# Table of maximum atomic spin moment and maximum atomic orbital moment for point defects in crystals that contain silicon

This table collects calculated values of maximum atomic spin moment and maximum atomic orbital moment for 7 point defects in crystals that contain silicon. The calculations used PBEsol+SOC as implemented in VASP 6.6.1. The calculations start from structures relaxed with another method, PBEsol.

```json
[
  {"crystal": "WSi2", "crystal structure": "I4/mmm", "defect": "Gd-doped, cell of 27 atoms", "max. spin moment of an atom (μB)": 6.8, "max. orbital moment of an atom (μB)": 0.00},
  {"crystal": "FeCo2Si", "crystal structure": "Heusler", "defect": "Zn-doped, cell of 32 atoms", "max. spin moment of an atom (μB)": 2.7, "max. orbital moment of an atom (μB)": 0.07},
  {"crystal": "Fe11Si5", "crystal structure": "Pm-3m", "defect": "Sb-doped, cell of 32 atoms", "max. spin moment of an atom (μB)": 2.6, "max. orbital moment of an atom (μB)": 0.05},
  {"crystal": "HfSiO4", "crystal structure": "I4_1/amd", "defect": "25% Re", "max. spin moment of an atom (μB)": 2.1, "max. orbital moment of an atom (μB)": 0.11},
  {"crystal": "UOs2Si2", "crystal structure": "I4/mmm", "defect": "Bi-doped, cell of 40 atoms", "max. spin moment of an atom (μB)": 1.1, "max. orbital moment of an atom (μB)": 1.74},
  {"crystal": "BaSi2", "crystal structure": "Pnma", "defect": "Mo-doped, cell of 24 atoms", "max. spin moment of an atom (μB)": 1.1, "max. orbital moment of an atom (μB)": 0.01},
  {"crystal": "CoSi", "crystal structure": "CsCl type", "defect": "Ga-doped, cell of 32 atoms", "max. spin moment of an atom (μB)": 0.5, "max. orbital moment of an atom (μB)": 0.01}
]
```

In these data, the maximum atomic orbital moment and the maximum atomic spin moment appear unrelated.